Below are the maximum gap near the Fermi level, change in volume per atom and distance to the site's neighbours of 12 zirconium-doped crystals. The calculations used PBEsol as implemented in the unnamed code.

```
crystal    crystal structure                                                             defect  max. gap near the Fermi level (eV)  change in volume (%)  mean distance to neighbours (Å)
ThPdSn          half-Heusler                                         Zr-doped, cell of 24 atoms                                0.28                 -2.04                           2.7893
SrTiO3                I4/mcm                                         Zr-doped, cell of 40 atoms                                2.56                 -1.57                           2.5821
HfNF            half-Heusler                                         Zr-doped, cell of 48 atoms                                3.71                  0.09                           2.2289
YNbO4                   P2/c                                         Zr-doped, cell of 24 atoms                                3.27                 -2.48                           2.2219
Mg2TaN3                 C2/m                                         Zr-doped, cell of 36 atoms                                1.25                  1.19                           2.1786
LuTa2InO8                 P2                                         Zr-doped, cell of 48 atoms                                3.50                 -0.17                           2.1188
ScAl2GaN4                 Pm  Zr-doped, +3% biaxial strain in the (010) plane, cell of 32 atoms                                2.24                  0.03                           2.1052
LaY3O6                  P3m1                                         Zr-doped, cell of 40 atoms                                3.78                 -0.82                           2.0982
KNbO3                   Amm2                                         Zr-doped, cell of 40 atoms                                2.09                  1.34                           2.0874
La2TiBiO6                 R3                                         Zr-doped, cell of 40 atoms                                1.56                  1.13                           2.0286
Ga2O3                   C2/m                                         Zr-doped, cell of 30 atoms                                2.16                  4.33                           1.9631
TiSiO4                    C2                                         Zr-doped, cell of 36 atoms                                3.82                  0.97                           1.9486
```

There is a tendency for the distance to the site's neighbours to be smaller when the change in volume per atom is larger. The tendency does not hold for Zr-doped HfNF and Zr-doped LaY3O6. Although Zr-doped HfNF has a larger change in volume per atom (0.09 % against -0.82 %), its distance to the site's neighbours of 2.2289 Å is larger than the 2.0982 Å of Zr-doped LaY3O6. The same happens with Zr-doped KNbO3 and Zr-doped TiSiO4: Zr-doped KNbO3 has the larger change in volume per atom, 1.34 % versus 0.97 %, while its distance to the site's neighbours, 2.0874 Å, is larger than that of Zr-doped TiSiO4, 1.9486 Å. The change in volume per atom is largest for Zr-doped Ga2O3, at 4.33 %, and smallest for Zr-doped YNbO4, at -2.48 %.